Below are density and mean nearest-neighbour distance of 7 crystals of space group P4/mmm that contain zinc. The values come from PBE calculations run in Quantum ESPRESSO. The mass column is derived from the formula alone.

```
crystal    density (g/cm³)  mean atomic mass (u)  mean nearest-neighbour distance (Å)
La2ZnPd                7.2                 112.4                                 3.21
HfVZn6                 8.5                  77.7                                 2.72
Zn4Sb2S                5.4                  76.7                                 2.71
Zn2SnPCl3              4.1                  55.3                                 2.67
ZnNiCu2                8.7                  62.8                                 2.54
ZnNi                   8.6                  62.0                                 2.52
BaZnCd2O4              6.4                  61.4                                 2.32
```

Crystals with a larger mean nearest-neighbour distance mostly have a higher mean atomic mass as well. An exception: Zn2SnPCl3 has a larger mean nearest-neighbour distance than ZnNi (2.67 Å, 2.52 Å), while its mean atomic mass of 55.3 u is lower than the 62.0 u of ZnNi. At the top of the mean nearest-neighbour distance range is La2ZnPd with 3.21 Å. At the bottom is BaZnCd2O4 with 2.32 Å.